### Calculated mean nearest-neighbour distance and density of crystals of space group P-6m2 that contain silver

This table gives calculated values of mean nearest-neighbour distance and density for 7 crystals of space group P-6m2 that contain silver. The calculations were done with EAM in LAMMPS 22 Jul 2025. Unlike the other columns, the mean atomic mass is simply worked out from the formula of each crystal.

```
crystal    mean nearest-neighbour distance (Å)  mean atomic mass (u)  density (g/cm³)
Ag3Au                                     2.87                130.15             12.7
AlAg                                      2.86                 67.43              6.6
Al3Ag                                     2.84                 47.20              4.7
Al7Ag                                     2.83                 37.09              3.6
CoAg3                                     2.72                 95.64             10.1
Co6NiAg                                   2.53                 65.02              9.0
Ni2Cu3Ag3                                 2.48                 78.95              8.8
```

- As a rule, crystals with a higher density also have a higher mean atomic mass, though there are exceptions.
- Not every pair follows this. The mean atomic mass of Co6NiAg (65.02 u) is lower than that of AlAg (67.43 u), even though Co6NiAg has a higher density, 9.0 g/cm³ against 6.6 g/cm³.
- The volume per atom explains this result. For AlAg it is 17.0 Å³, and for Co6NiAg it is 12.0 Å³. As density is mean atomic mass divided by volume per atom, the roomier packing of AlAg makes it the less dense crystal, despite its heavier atoms.
- Of the crystals in the table, Ag3Au has the highest density, at 12.7 g/cm³, and Al7Ag has the lowest, at 3.6 g/cm³.